### Films that contain boron: work function and density of states near the Fermi level

Here 12 films that contain boron appear with their work function and density of states near the Fermi level, each computed with LDA using SIESTA 5.4.2.

```
crystal          crystal structure                    film  work function (eV)  DOS within 0.2 eV of the Fermi level (states/eV per atom)
Ta2Nb3B5(001)                    –  8 Å, Ta at the surface               3.724                                                      0.252
MgTiB4(11-20)               P6/mmm                   7.5 Å               4.514                                                      0.347
Ta3B2(100)                       –  9 Å, Ta at the surface               4.063                                                      0.532
Nb3Mo2B5(001)                    –  8 Å, Mo at the surface               4.232                                                      0.570
Ta7Mo2B6(100)                    –  9 Å, Mo at the surface               4.369                                                      0.586
MoB(001)                      Cmcm                   9.2 Å               4.449                                                      0.640
Ta7V2B6(100)                     –   9 Å, V at the surface               4.175                                                      0.651
Co2PdRe3B3(100)                  –  8 Å, Pd at the surface               5.392                                                      0.671
Co2AuRe3B3(100)                  –  8 Å, Au at the surface               5.412                                                      0.672
Co2PtRe3B3(100)                  –  8 Å, Pt at the surface               5.562                                                      0.700
CoReB(100)                       –  8 Å, Co at the surface               5.382                                                      0.841
Fe2B(101)                   I4/mcm                   4.7 Å               4.556                                                      0.852
```

Fe2B(101) has the highest density of states near the Fermi level in the table, 0.852 states/eV per atom, and Ta2Nb3B5(001) the lowest, 0.252 states/eV per atom. In most pairs of crystals, the one with the larger work function also has the higher density of states near the Fermi level. MgTiB4(11-20) breaks the pattern relative to Ta7V2B6(100). Its work function is larger (4.514 eV against 4.175 eV), and still its density of states near the Fermi level is lower (0.347 states/eV per atom against 0.651 states/eV per atom). The tendency fails again for Co2AuRe3B3(100) against Fe2B(101). With 5.412 eV, Co2AuRe3B3(100) has a larger work function than Fe2B(101) with 4.556 eV, while its density of states near the Fermi level, 0.672 states/eV per atom, is lower than the 0.852 states/eV per atom of Fe2B(101).